Computed distance to the site's neighbours and change in volume per atom of point defects in crystals that contain indium

Here you will find calculated values of the distance to the site's neighbours and change in volume per atom for 8 point defects in crystals that contain indium. The calculations were done with PBEsol in Quantum ESPRESSO.

```
crystal    crystal structure                                          defect  mean distance to neighbours (Å)  change in volume (%)
YScInN3                 Imm2                      Ti-doped, cell of 30 atoms                             2.19                -2.678
In5As2P3               I-4m2                                          10% Si                             2.35                -2.229
Ga5InSb5P               Pmm2                                          20% Si                             2.48                -1.599
AlInO2              P6_3/mmc                      Pt-doped, cell of 32 atoms                             2.10                -1.591
CaIn2Si2                P4mm                                          25% La                             3.25                 0.875
GaIn2BiP2               P3m1  25% Se, −1% biaxial strain in the (0001) plane                             2.68                 3.228
GaInO3                  C2/m                                         16.7% F                             1.90                 5.756
In3TlN4                 P3m1                                          25% Si                             2.67                12.706
```

Of all crystals in the table, CaIn2Si2 with 25% La has the largest distance to the site's neighbours (3.25 Å) and GaInO3 with 16.7% F the smallest (1.90 Å). In this table, the change in volume per atom and the distance to the site's neighbours show no clear relation to each other.